# Table of density, shear modulus and elastic constant C44 for crystals that contain manganese

UPET 0.3.1 was used with PET-OMat-S to calculate the density, shear modulus and elastic constant C44 of 14 crystals that contain manganese. The table gives the results.

```
crystal            structure  density (g/cm³)  shear modulus (GPa)  C44 (GPa)
KMnF3       cubic perovskite             3.24                   28      23.21
CaMnSeS                  R3m             3.94                   29      30.68
MgMn3Te4               P-43m             4.41                   12      16.39
Mn2CdHgS4               P3m1             4.69                   17      14.64
TiNbMn2O6                 R3             4.90                   41      35.08
Mn4AlCuSe8             F-43m             5.23                   21      31.25
Mn2Ni3O5                R-3m             5.95                   84      78.88
Mn2SiSn                P-6m2             6.66                   75      64.57
Mn2CdSi               P4/mmm             7.41                   28      65.43
MnGa2Fe               P4/mmm             7.92                   48      65.45
MnFeCo2               P4/mmm             8.10                   90     115.43
MnFeNi3Pd3             P-4m2             9.60                   70      95.09
MnNi5Pd6              P4/mmm            10.38                   74     104.79
Mn3FePt12             P4/mmm            17.66                   76      99.65
```

The density is highest for Mn3FePt12 and lowest for KMnF3. The values are 17.66 g/cm³ and 3.24 g/cm³. In most pairs of crystals, the one with the higher elastic constant C44 also has the higher density. KMnF3 is an exception. Its elastic constant C44 is higher than that of Mn2CdHgS4, 23.21 GPa against 14.64 GPa. Yet its density is lower, 3.24 g/cm³ against 4.69 g/cm³.